**Properties of crystals that contain cobalt: density, mean nearest-neighbour distance and formation energy**

This table contains density, mean nearest-neighbour distance and formation energy of 9 crystals that contain cobalt, computed at the PBE level with SIESTA. The mean atomic mass is derived from the chemical formula rather than from the calculations. Volumes from PBE are usually slightly larger than measured ones, so the densities are slightly too low.

| crystal | structure | density (g/cm³) | mean nearest-neighbour distance (Å) | mean atomic mass (u) | formation energy (eV/atom) |
|---|---|---|---|---|---|
| FeCo8Se8 | Fm-3m | 7.0 | 2.31 | 68.18 | -0.0737 |
| VCoSi | half-Heusler | 5.7 | 2.35 | 45.99 | -0.5302 |
| Ba2Mg3Hf2Co2 | P2/m | 6.1 | 2.82 | 91.38 | 0.1356 |
| Co4RuSi10 | I4/mmm | 5.1 | 2.33 | 41.18 | -0.3885 |
| ZrTa2Co8Ir | Cm | 12.2 | 2.57 | 93.07 | -0.2387 |
| CoNiGe2 | Pmn2_1 | 8.0 | 2.35 | 65.72 | -0.2134 |
| Al2CoRu | P4mm | 7.0 | 2.53 | 53.49 | -0.6178 |
| Ta4CoNi3Si4 | Pm | 10.9 | 2.41 | 89.26 | -0.6858 |
| TiCoSi4 | Amm2 | 4.6 | 2.45 | 36.52 | -0.2691 |

The density is highest for ZrTa2Co8Ir and lowest for TiCoSi4, with values of 12.2 g/cm³ and 4.6 g/cm³ respectively. Crystals with a higher density mostly have a higher mean atomic mass as well. One exception is given by CoNiGe2 and Ba2Mg3Hf2Co2, with values of density of 8.0 g/cm³ and 6.1 g/cm³ and values of mean atomic mass of 65.72 u and 91.38 u. Here the crystal with the higher density, CoNiGe2, has the lower mean atomic mass. Ba2Mg3Hf2Co2 is less dense than CoNiGe2 although its atoms are heavier. This is explained by the room they take up: the volume per atom is 24.958 Å³ for Ba2Mg3Hf2Co2 against 13.588 Å³ for CoNiGe2. Since density is mean atomic mass divided by volume per atom, the larger volume outweighs the heavier atoms.